The following table contains calculated values of the formation energy and density for 18 crystals that contain silicon. The calculations were carried out in VASP 6.6.1 with PBE. The densities obtained with PBE are usually slightly too low, since this method usually gives volumes slightly larger than measured.

```
crystal      structure  formation energy (eV/atom)  density (g/cm³)
TaWSi2          P4/mmm                        0.28            10.62
Hf2CoNi3Si4      P-4m2                       -0.75             8.61
ZrTaSi2           Pmmn                       -0.40             7.92
HfCo2PdSi4          Pm                       -0.42             7.69
VW2MoSi8        P4/mmm                       -0.40             7.62
ZrHfSi2           Cmmm                       -0.51             7.54
Co8Si7Ge            R3                       -0.55             6.95
HfNiSi4           R-3m                       -0.35             6.17
HfSi2GeO8        I-4m2                       -2.48             5.79
SrZrNi4Si4        P4mm                       -0.66             5.76
ZrTiSi2         Pmc2_1                       -0.82             4.93
Zr2Si3Ge3C2       Imm2                        0.10             4.89
SiGeSn2             Pm                        0.09             4.86
Ti2SiSnO8        I-4m2                       -2.34             4.61
Si7Sn5            P3m1                        0.18             4.12
ScVSi2          Pmn2_1                       -0.60             4.08
TiSiO4            F222                       -2.91             2.28
SiH2S           P4/mmm                        0.20             2.06
```

The formation energy and the density do not appear to be related in any clear way here. A mean formation energy of -2.58 eV/atom is found for the 3 crystals that contain oxygen, compared with -0.31 eV/atom for the rest. The highest formation energy in the table is found for TaWSi2 (0.28 eV/atom), the lowest for TiSiO4 (-2.91 eV/atom).